I ran PBEsol calculations in the unnamed plane-wave code for 6 iodine-doped crystals that contain oxygen, and the table collects their change in volume per atom and gap between filled and empty levels.

\begin{tabular}{lrrrr}
\hline
crystal & crystal structure & defect & change in volume (\%) & gap between filled and empty levels (eV) \\
\hline
Bi2SeO2 & I4/mmm & I-doped, cell of 25 atoms & 3.072 & 0.0 \\
Sc2SeO2 & I4/mmm & I-doped, cell of 25 atoms & 1.972 & 0.0 \\
Ag3SeNO3 & R3c & I-doped, cell of 32 atoms & 2.102 & 0.0 \\
YBi2BrO4 & P4/mmm & I-doped, cell of 32 atoms & 1.687 & 1.2 \\
K2BrClO6 & R3m & I-doped, cell of 40 atoms & 0.632 & 3.6 \\
Ac2BrClO2 & P4mm & I-doped, cell of 24 atoms & 3.296 & 4.0 \\
\hline
\end{tabular}

I see no clear relation between gap between filled and empty levels and change in volume per atom in this table. Averaged over the 3 crystals that contain selenium, the gap between filled and empty levels is 0.0 eV, against 2.9 eV for the rest.